PBEsol calculations in VASP give the minimum direct gap and shear modulus shown below for 12 crystals that contain tin.

| crystal | minimum direct gap (eV) | shear modulus (GPa) |
|---|---|---|
| Hf2GeSnO8 (Cmm2) | 2.48 | 105 |
| Zr3SnO8 (R-3) | 3.62 | 94 |
| MgSnO3 (R-3) | 2.93 | 78 |
| BaHf2SnO6 (Pmm2) | 3.18 | 74 |
| Sc2Ni2SnTe (R3m) | 0.76 | 66 |
| TiPtSn (half-Heusler) | 1.53 | 61 |
| MgSnN2 (I-42d) | 1.03 | 59 |
| ZrTiPd2Sn2 (P-4m2) | 0.50 | 57 |
| Si5Sn (Imm2) | 0.47 | 52 |
| TiSnPb2O6 (Fm-3m) | 2.57 | 48 |
| Si3Sn (Cmcm) | 0.34 | 47 |
| SiSn (zinc blende) | 0.62 | 38 |

With 3.62 eV, Zr3SnO8 tops the table in minimum direct gap. At the bottom is Si3Sn, with 0.34 eV. A higher shear modulus mostly goes with a larger minimum direct gap. Compared with TiSnPb2O6, Sc2Ni2SnTe has a higher shear modulus (66 GPa, 48 GPa) and still a smaller minimum direct gap (0.76 eV, 2.57 eV).